Table of maximum atomic spin moment, maximum shift of a host atom and outward shift of the neighbours for point defects in crystals that contain iron

Here we collect calculated maximum atomic spin moment, maximum shift of a host atom and outward shift of the neighbours for 6 point defects in crystals that contain iron. The calculations used r2SCAN+rVV10 and were run in the unnamed code.

```
crystal,crystal structure,defect,max. spin moment of an atom (μB),max. shift of a host atom (Å),mean outward shift of neighbours (Å)
La2AlFeO6,R-3,"Al vacancy, cell of 39 atoms",3.938,0.239,0.18
GaFe3Co4,P4/mmm,"Ga-on-Co antisite, cell of 32 atoms",3.099,0.088,0.02
FeTe,P4/nmm,"Fe vacancy, cell of 31 atoms",2.856,0.155,-0.04
CrFeO3,R-3,"Fe-on-Cr antisite, cell of 40 atoms",3.773,0.028,0.02
AlFe3,Fm-3m,"Fe vacancy (next to 8 Fe), cell of 31 atoms",2.796,0.161,-0.16
NbFeF6,Fm-3m,"Fe-on-Nb antisite, cell of 32 atoms",4.049,0.046,0.04
```

The outward shift of the neighbours and the maximum atomic spin moment tend to go together in this table: a larger outward shift of the neighbours usually comes with a larger maximum atomic spin moment. The trend does not hold for the Al vacancy in La2AlFeO6 and the Fe-on-Nb antisite in NbFeF6. The outward shift of the neighbours is 0.18 Å for the Al vacancy in La2AlFeO6 and 0.04 Å for the Fe-on-Nb antisite in NbFeF6, while the maximum atomic spin moment is 3.938 μB and 4.049 μB respectively, so the maximum atomic spin moment of the Al vacancy in La2AlFeO6 is smaller. Of all the crystals listed, the Al vacancy in La2AlFeO6 has the largest outward shift of the neighbours, at 0.18 Å. The smallest value belongs to the Fe vacancy in AlFe3, at -0.16 Å.